**Crystals that contain lead and their maximum zone-centre phonon frequency without LO shift, volume per atom, density and formation energy**

We calculated maximum zone-centre phonon frequency without LO shift, volume per atom, density and formation energy for 8 crystals that contain lead with MACE-MPA-0, using MACE, and put the results in the table below.

```
crystal     structure  max. phonon at Γ, no LO shift (cm⁻¹)  volume per atom (Å³)  density (g/cm³)  formation energy (eV/atom)
BaSrHfPbO6   P4_2/mmc                                   736                15.255             7.69                     −2.6574
BaSrNbPbO6       Pmmm                                   668                15.911             6.48                     −2.4412
Zn2PbS3         P-3m1                                   268                19.673             6.11                     −0.4578
BePbS2           R-3m                                   280                18.766             6.20                     −0.3491
TiTaPb2O6        I4/m                                   637                13.221             9.28                     −2.3549
Sr2HfPbO6        Pmm2                                   695                15.076             7.24                     −2.6427
RuSnPb2O6        I4/m                                   631                13.344             9.09                     −1.2805
TiPb2C3          P3m1                                  1067                15.981             8.63                      1.1233
```

The highest density in the table belongs to TiTaPb2O6, at 9.28 g/cm³, and the lowest to Zn2PbS3, at 6.11 g/cm³. Volume per atom and density mostly pull in opposite directions in this table. It doesn't hold for TiPb2C3 compared with Sr2HfPbO6. Its volume per atom is larger (15.981 Å³ against 15.076 Å³), yet its density, at 8.63 g/cm³, is higher than that of Sr2HfPbO6, at 7.24 g/cm³. For TiPb2C3, the larger volume per atom would point to a lower density, but its atoms are heavier on average, 83.0 u versus 65.7 u for Sr2HfPbO6. With density being mean atomic mass over volume per atom, that makes TiPb2C3 the denser one. BaSrNbPbO6 and TiPb2C3 have nearly the same volume per atom, 15.911 Å³ and 15.981 Å³, but their density differs clearly: 6.48 g/cm³ against 8.63 g/cm³.